For 9 crystals of two elements I calculated the density of states near the Fermi level and Fermi velocity with LDA, using CP2K 2026.2, and collected the results below. These runs start from structures that PBEsol had already relaxed.

| crystal | DOS within 0.2 eV of the Fermi level (states/eV per atom) | mean Fermi velocity (×10⁵ m/s) |
|---|---|---|
| YSc (WC type) | 1.96 | 2.37 |
| CoAg (NiAs type) | 1.18 | 3.05 |
| ZnCo (WC type) | 1.09 | 2.69 |
| TiGa (P4/mmm) | 0.69 | 4.28 |
| CrTe (NiAs type) | 0.64 | 3.77 |
| MnO (P4_2/mmc) | 0.57 | 2.85 |
| Mo2N (R-3m) | 0.56 | 4.18 |
| AlFe3 (Cu3Au type) | 0.48 | 3.12 |
| GaIn (CsCl type) | 0.40 | 14.41 |

YSc has the highest density of states near the Fermi level in the table at 1.96 states/eV per atom, and GaIn the lowest at 0.40 states/eV per atom. There is a rough inverse trend. A higher density of states near the Fermi level usually comes with a lower Fermi velocity. TiGa and AlFe3 go against this. TiGa has the higher density of states near the Fermi level of the two (0.69 states/eV per atom against 0.48 states/eV per atom), yet its Fermi velocity is higher: 4.28 ×10⁵ m/s against 3.12 ×10⁵ m/s.